This brief covers 7 crystals of space group Imm2. Their Poisson's ratio, lattice thermal conductivity at 300 K, linear thermal expansion coefficient at 300 K and heat capacity at 300 K were calculated with PET-OMAD-S, run in UPET 0.3.1.

| crystal | Poisson's ratio | lattice thermal conductivity at 300 K (W/(m K)) | linear thermal expansion at 300 K (×10⁻⁶/K) | isobaric heat capacity at 300 K (J/(K·mol of atoms)) |
|---|---|---|---|---|
| AlIn2Sb3 | 0.287 | 10.44 | 6.21 | 23.8 |
| ZnCd2S3 | 0.349 | 11.74 | 5.08 | 23.0 |
| AlIn2As3 | 0.296 | 12.96 | 4.86 | 23.4 |
| Al2InAs3 | 0.288 | 17.81 | 4.31 | 22.8 |
| AlIn2P3 | 0.298 | 28.28 | 4.13 | 22.1 |
| Cd2HgS3 | 0.377 | 2.36 | 3.83 | 23.3 |
| MgCd2S3 | 0.369 | 8.85 | 3.81 | 22.8 |

Values of linear thermal expansion coefficient at 300 K range from 3.81 ×10⁻⁶/K for MgCd2S3 to 6.21 ×10⁻⁶/K for AlIn2Sb3. Where the Poisson's ratio is higher, the linear thermal expansion coefficient at 300 K is mostly smaller. Compare ZnCd2S3 with Al2InAs3: the Poisson's ratio is 0.349 against 0.288, so higher for ZnCd2S3, while the linear thermal expansion coefficient at 300 K of ZnCd2S3 is larger, 5.08 ×10⁻⁶/K against 4.31 ×10⁻⁶/K. A similar Poisson's ratio does not mean a similar linear thermal expansion coefficient at 300 K. For AlIn2Sb3 and Al2InAs3 the Poisson's ratio is 0.287 and 0.288, but the linear thermal expansion coefficient at 300 K is 6.21 ×10⁻⁶/K and 4.31 ×10⁻⁶/K.